**The volume per atom, effective electron mass and band gap of crystals of 5 elements**

This table holds calculated values, not measured ones: the volume per atom, effective electron mass and band gap of 12 crystals of 5 elements, obtained with PBE in VASP 6.6.1. The column for mean atomic mass needs no calculation. It follows from the formula of each crystal.

| crystal | volume per atom (Å³) | mean atomic mass (u) | electron mass (mₑ) | band gap (eV) |
|---|---|---|---|---|
| KBe2BH2O3 (R32) | 11.81 | 13.11 | 0.8 | 4.810 |
| KMgCO3F (P-6m2) | 12.94 | 20.34 | 0.5 | 3.552 |
| Na2ScPCO7 (P2_1/m) | 13.80 | 20.49 | 4.0 | 4.465 |
| Si2GeSn2CN8 (Pm) | 12.10 | 35.02 | 0.3 | 1.046 |
| Na12CuAgAu2O8 (Amm2) | 18.34 | 40.38 | 1.0 | 1.461 |
| YSc2Ga2InN6 (C2) | 11.85 | 43.09 | 0.2 | 1.701 |
| HfSiGePbO8 (P2) | 10.99 | 51.20 | 0.3 | 1.170 |
| RbLaZrHfO6 (Amm2) | 14.47 | 59.01 | 0.8 | 3.216 |
| Mg3Cd3Te2SeS3 (P31m) | 28.62 | 70.04 | 0.2 | 1.024 |
| Cs2SnPbBr3Cl3 (Pm) | 38.54 | 93.78 | 0.2 | 1.428 |
| Cs2SnI3BrCl2 (Cm) | 43.18 | 101.78 | 0.4 | 0.744 |
| MgZnCdHgTe4 (Aem2) | 34.12 | 114.14 | 0.1 | 0.613 |

The largest volume per atom in the table belongs to Cs2SnI3BrCl2, at 43.18 Å³, and the smallest to HfSiGePbO8, at 10.99 Å³. As a tendency, the volume per atom and the mean atomic mass rise together in this table.

Compare KMgCO3F with HfSiGePbO8. Although KMgCO3F has the larger volume per atom, 12.94 Å³ against 10.99 Å³, its mean atomic mass of 20.34 u is lower than that of HfSiGePbO8, 51.20 u. Averaged over the 6 crystals that contain oxygen, the volume per atom is 13.72 Å³, compared with 28.07 Å³ for the remaining crystals.

Measured volumes are usually a little smaller than those from PBE, so the densities here are likely slightly too low. Not all of these crystals are known to be makeable, and calculations of this kind cannot settle that. Some exist only on paper.